Band gap, formation energy and volume per atom of crystals that contain selenium

Listed below are the band gap, formation energy and volume per atom of 13 crystals that contain selenium, as calculated using r2SCAN and the unnamed code. The mean atomic mass is not a calculated quantity but follows directly from the chemical formula.

| crystal | band gap (eV) | formation energy (eV/atom) | mean atomic mass (u) | volume per atom (Å³) |
|---|---|---|---|---|
| ZnH4SeN2 (P2_1) | 2.99 | -0.2993 | 22 | 11.3 |
| Cd2SeS (P4/nmm) | 0.20 | -0.6943 | 84 | 21.7 |
| Ti2FeSe2S2 (C2/m) | 0.00 | -1.1045 | 53 | 16.4 |
| Pb2SeS (R-3m) | 0.66 | -0.6839 | 131 | 28.0 |
| Li8Se3O (Pm-3m) | 2.96 | -1.4454 | 26 | 15.1 |
| Hg4Te2SeS (P4/mmm) | 0.00 | -0.0339 | 146 | 25.5 |
| Cu2GeSe3 (Cm) | 0.00 | -0.2291 | 73 | 21.8 |
| RbMg2AsSe (I-4m2) | 1.00 | -0.9112 | 58 | 32.1 |
| TlAgSe (Pnma) | 0.91 | -0.3132 | 130 | 24.8 |
| MgZnSe2 (Pmc2_1) | 2.51 | -1.1437 | 62 | 24.5 |
| Ag2HgGeSe2S2 (Fmm2) | 0.22 | -0.2738 | 89 | 24.8 |
| Zn2SeS (C2/m) | 0.00 | -0.5995 | 60 | 17.5 |
| BeCu2GeTe3Se (P1) | 0.16 | -0.2562 | 84 | 24.2 |

There is a tendency for the mean atomic mass to increase along with the volume per atom: crystals with a larger volume per atom mostly have a higher mean atomic mass. Not all crystals follow this pattern. The volume per atom is larger for RbMg2AsSe (32.1 Å³) than for Cd2SeS (21.7 Å³), whereas the mean atomic mass of RbMg2AsSe (58 u) is lower than that of Cd2SeS (84 u). The volume per atom ranges from 11.3 Å³ for ZnH4SeN2 to 32.1 Å³ for RbMg2AsSe.